# Crystals that contain lithium: minimum direct gaps

For 9 crystals that contain lithium, minimum direct gaps were computed. The method was PW91, and the program was Quantum ESPRESSO. The table shows the results. The structures used here come from a relaxation with PBEsol. That step came first. The column for mean atomic mass is not a result of the calculations. It is taken from the formula.

| crystal | structure | mean atomic mass (u) | minimum direct gap (eV) |
|---|---|---|---|
| Li2CuCl3 | P-3m1 | 30.63 | 2.583 |
| LiNbZnO4 | P4_122 | 32.75 | 3.089 |
| LiAgF2 | R-3m | 38.20 | 3.186 |
| LiAgCl2 | R-3m | 46.43 | 3.254 |
| LiSbS2 | P-3m1 | 48.21 | 1.157 |
| LiTaNbAgO6 | R3 | 48.47 | 2.143 |
| Li2CuBr3 | P-3m1 | 52.86 | 2.147 |
| KLiBi2O6 | R32 | 56.00 | 0.280 |
| LiSbTe2 | R-3m | 95.97 | 0.781 |

LiAgCl2 has the largest minimum direct gap in the table, 3.254 eV. The smallest minimum direct gap belongs to KLiBi2O6, with 0.280 eV. Crystals with a higher mean atomic mass mostly have a smaller minimum direct gap. Compare LiAgCl2 and Li2CuCl3. For LiAgCl2, the mean atomic mass is 46.43 u, for Li2CuCl3 it is 30.63 u. So the mean atomic mass of LiAgCl2 is higher. But the minimum direct gap of LiAgCl2, 3.254 eV, is larger than that of Li2CuCl3, 2.583 eV. Li2CuBr3 and LiSbS2 likewise do not follow the tendency. For Li2CuBr3, the mean atomic mass is 52.86 u. For LiSbS2, it is 48.21 u. The minimum direct gap is 2.147 eV for Li2CuBr3 and 1.157 eV for LiSbS2. So Li2CuBr3 has the higher mean atomic mass, but its minimum direct gap is larger. 3 crystals contain silver. Their mean minimum direct gap is 2.861 eV. For the others it is 1.673 eV.